### Table of volume per atom, minimum direct gap and density for crystals that contain magnesium

This table gives volume per atom, minimum direct gap and density for 8 crystals that contain magnesium. The values are not measured. They were calculated with LDA+U, using SIESTA 5.4.2. The mean atomic mass in the table is not a result of the calculations. It follows directly from the chemical formula.

\begin{tabular}{lrrrr}
\hline
crystal & volume per atom (Å³) & minimum direct gap (eV) & mean atomic mass (u) & density (g/cm³) \\
\hline
CaMgC2O6 (R-3) & 10.19 & 5.3 & 18 & 3.01 \\
MgF2 (rutile) & 10.65 & 6.8 & 21 & 3.24 \\
MgO (rock salt) & 9.17 & 4.8 & 20 & 3.65 \\
Mg2CrMoO8 (Amm2) & 12.11 & 2.8 & 27 & 3.71 \\
MgTiO3 (R3c) & 10.05 & 3.6 & 24 & 3.97 \\
MgNbVO6 (Cm) & 11.30 & 2.6 & 29 & 4.31 \\
MgVSbO6 (Cm) & 11.45 & 2.1 & 33 & 4.72 \\
MgTaVO6 (Cm) & 11.29 & 2.6 & 39 & 5.75 \\
\hline
\end{tabular}

Among these crystals, the minimum direct gap ranges from 2.1 eV for MgVSbO6 to 6.8 eV for MgF2. When the crystals are compared by minimum direct gap, those with a larger minimum direct gap mostly have a lower density. The tendency does not hold for MgF2 and CaMgC2O6. For MgF2, the minimum direct gap is 6.8 eV and the density is 3.24 g/cm³. For CaMgC2O6, they are 5.3 eV and 3.01 g/cm³. So MgF2 has the larger minimum direct gap but the higher density. Split the table in two groups. The 3 crystals that contain vanadium have a mean minimum direct gap of 2.4 eV, and all others have a mean of 4.7 eV.